**Crystals that contain arsenic: elastic constant C33 and mean nearest-neighbour distance**

The table below lists the elastic constant C33 and mean nearest-neighbour distance of 12 crystals that contain arsenic. All values were calculated with MACE-MPA-0 in MACE 0.3.16.

| crystal | C33 (GPa) | mean nearest-neighbour distance (Å) |
|---|---|---|
| MgAs2O6 (P4_2/mnm) | 402 | 1.884 |
| Ti2InFe4As (R-3m) | 268 | 2.440 |
| Al3Ga3AsP5 (P3m1) | 181 | 2.394 |
| Al3AsP2 (P3m1) | 169 | 2.390 |
| Al2GaB3As6 (P3m1) | 168 | 2.214 |
| LiZnFe2As2 (P4mm) | 155 | 2.437 |
| Cu4SnAs (P4mm) | 150 | 2.577 |
| Hf3As2S3 (P-62m) | 130 | 2.582 |
| Y2Be3As4 (P-6m2) | 110 | 2.342 |
| In5As4N (R3m) | 108 | 2.522 |
| LaAlAsP (P3m1) | 101 | 2.553 |
| BaAu4As2 (R-3m) | 79 | 2.787 |

At the top end, the mean nearest-neighbour distance of BaAu4As2 was 2.787 Å. At the bottom end was MgAs2O6, with a mean nearest-neighbour distance of 1.884 Å. When the crystals were compared, those with a higher elastic constant C33 mostly had a smaller mean nearest-neighbour distance. An exception to this was Ti2InFe4As: its elastic constant C33 (268 GPa) was higher than that of Y2Be3As4 (110 GPa), but its mean nearest-neighbour distance (2.440 Å) was larger than that of Y2Be3As4 (2.342 Å). A second departure from the tendency appeared for Al3Ga3AsP5 against Al2GaB3As6. The higher elastic constant C33 belonged to Al3Ga3AsP5 (181 GPa, compared with 168 GPa for Al2GaB3As6), but the mean nearest-neighbour distance we calculated for Al3Ga3AsP5 (2.394 Å) is larger than that for Al2GaB3As6 (2.214 Å).